## Calculated mean nearest-neighbour distance and density of crystals of two elements

Using VASP with RPBE, we calculated the mean nearest-neighbour distance and density of 11 crystals of two elements. Here are the numbers. Unlike the other columns, the mean atomic mass is simply worked out from the formula.

| crystal | structure | mean nearest-neighbour distance (Å) | mean atomic mass (u) | density (g/cm³) |
|---|---|---|---|---|
| Si11Sn | Cm | 2.390 | 35.6 | 2.70 |
| ZrSi | Pnma | 2.622 | 59.7 | 5.49 |
| ScNi5 | P6/mmm | 2.472 | 56.4 | 7.05 |
| WO2 | P4_2/mnm | 1.995 | 71.9 | 10.39 |
| LaP | rock salt | 3.048 | 84.9 | 4.98 |
| Cu2Te | antifluorite | 2.708 | 84.9 | 6.92 |
| Si2B13 | R-3m | 1.802 | 13.1 | 2.37 |
| TaSi2 | P6_222 | 2.593 | 79.0 | 8.84 |
| TiC | P6_3mc | 2.064 | 29.9 | 4.06 |
| SiC | P6_3mc | 1.902 | 20.0 | 3.13 |
| VO2 | P4_2/mnm | 1.937 | 27.6 | 4.49 |

On the whole, the mean nearest-neighbour distance goes up with the mean atomic mass: where the mean atomic mass is higher, the mean nearest-neighbour distance is mostly larger too. One exception is WO2 compared with Si11Sn: WO2 has the higher mean atomic mass of the two (71.9 u against 35.6 u), yet its mean nearest-neighbour distance is smaller (1.995 Å against 2.390 Å). The mean nearest-neighbour distance is largest for LaP (3.048 Å) and smallest for Si2B13 (1.802 Å).